**Minimum direct gap, energy above the bulk and mean nearest-neighbour distance across sheets that contain sulfur**

This covers 12 sheets that contain sulfur. The minimum direct gap, energy above the bulk and mean nearest-neighbour distance in the table were all obtained from PBE+D3(BJ) calculations in GPAW.

| crystal | form | minimum direct gap (eV) | energy above the bulk (J/m²) | mean nearest-neighbour distance (Å) |
|---|---|---|---|---|
| Ga8Se5S3 | single layer | 2.29 | 0.29 | 2.412 |
| HfS2 | 3 layers | 1.92 | 0.41 | 2.543 |
| W4Se3S5 | single layer | 1.81 | 0.57 | 2.440 |
| WMoS4 | single layer | 1.78 | 0.54 | 2.405 |
| Mo4Se7S | 2 layers | 1.39 | 0.57 | 2.484 |
| GeS2 | 4 layers | 1.37 | 0.32 | 2.253 |
| Pt2TeSeS2 | single layer | 0.88 | 0.77 | 2.494 |
| As4Se3S3 | 3 layers | 0.63 | 0.52 | 2.436 |
| Hf2Se3S | 3 layers | 0.50 | 0.44 | 2.605 |
| CdSnS2 | 2 layers | 0.48 | 0.39 | 2.545 |
| ScAuSeS | single layer | 0.36 | 0.42 | 2.478 |
| Hf2PS2Cl | single layer | 0.35 | 0.39 | 2.534 |

The highest energy above the bulk here belongs to Pt2TeSeS2, at 0.77 J/m². The lowest energy above the bulk belongs to Ga8Se5S3, at 0.29 J/m². As far as this table goes, the energy above the bulk doesn't follow the minimum direct gap in any consistent way. Compare Mo4Se7S (minimum direct gap 1.39 eV, energy above the bulk 0.57 J/m²) with GeS2 (minimum direct gap 1.37 eV, energy above the bulk 0.32 J/m²): close in the first, clearly apart in the second.